Distance to the site's neighbours, substitution energy and change in volume per atom for a set of point defects in crystals that contain nitrogen: calculated values

The table below lists the distance to the site's neighbours, substitution energy and change in volume per atom of 7 point defects in crystals that contain nitrogen, calculated with WC in SIESTA.

| crystal | crystal structure | defect | mean distance to neighbours (Å) | substitution energy (eV) | change in volume (%) |
|---|---|---|---|---|---|
| La2PN | R-3m | Ca-doped, cell of 28 atoms | 2.873 | 1.21 | −0.6 |
| Sr2NCl | R-3m | C-doped, +1% biaxial strain in the (0001) plane, cell of 28 atoms | 2.684 | 4.31 | 0.3 |
| InN | zinc blende | Si-doped, cell of 32 atoms | 2.487 | 3.16 | 3.7 |
| GaN | zinc blende | Sb-doped, cell of 32 atoms | 2.244 | 4.69 | 3.9 |
| NaCNO | R3m | P-doped, cell of 32 atoms | 1.606 | 2.38 | 6.0 |
| H4NF | P6_3mc | C-doped, cell of 36 atoms | 1.228 | 5.27 | 6.4 |
| Na5C3N6 | Im-3m | H-doped, cell of 28 atoms | 1.164 | 6.12 | −1.4 |

Crystals with a higher substitution energy tend to have a smaller distance to the site's neighbours, although the relation is not strict. Not every pair follows the trend, however. C-doped Sr2NCl has a higher substitution energy than P-doped NaCNO, with 4.31 eV compared with 2.38 eV, but its distance to the site's neighbours of 2.684 Å is larger than the 1.606 Å of P-doped NaCNO. Of the crystals in the table, H-doped Na5C3N6 has the highest substitution energy at 6.12 eV, and Ca-doped La2PN the lowest at 1.21 eV. All defects are treated as neutral, and their energies refer to atoms exchanged with the pure elements.